Below are the calculated density of states near the Fermi level and work function of 6 sheets that contain niobium. All values were obtained with LDA in VASP 6.6.1. All structures were relaxed with r2SCAN+D3(BJ) before these calculations.

```
crystal             form  DOS within 0.2 eV of the Fermi level (states/eV per atom)  work function (eV)
NbS2            4 layers                                                       0.92                6.38
NbMoS4      single layer                                                       0.53                6.27
NbW2S6      single layer                                                       0.34                6.02
Nb2PdS6     single layer                                                       0.18                5.86
HfTaNb2S8       2 layers                                                       0.39                5.74
Nb2PdSe2S4      2 layers                                                       0.18                5.62
```

The density of states near the Fermi level and the work function generally rise together across the table. HfTaNb2S8 and NbW2S6 run against this tendency: HfTaNb2S8 has the higher density of states near the Fermi level (0.39 states/eV per atom against 0.34 states/eV per atom), yet its work function is smaller (5.74 eV against 6.02 eV).